Crystals that contain nitrogen: minimum direct gap, volume per atom and density

Below are 8 crystals that contain nitrogen. For each, minimum direct gap, volume per atom and density were computed with r2SCAN+D3(BJ) in the unnamed code.

```
crystal     structure  minimum direct gap (eV)  volume per atom (Å³)  density (g/cm³)
AlN          wurtzite                    4.963                10.305            3.302
H5C4SNO4          P-1                    4.010                 9.833            1.837
H2C4SN         P2_1/c                    3.097                11.494            1.736
Si2GeSn3N8         Cm                    1.668                10.881            6.508
H4C8N             P-1                    1.605                10.097            1.444
H2C5S2BrN2     P2_1/c                    1.415                14.985            2.162
H3C4S2NO          P-1                    1.354                12.206            1.796
H3Se2C4NO         P-1                    0.876                13.057            2.763
```

Here the volume per atom of a crystal does not help to predict its density. Density is the mean atomic mass divided by the volume per atom. With mass in u and volume in Å³, multiply by 1.6605 to get g/cm³. No crystal in the table exceeds Si2GeSn3N8 in density, at 6.508 g/cm³. None falls below H4C8N, at 1.444 g/cm³.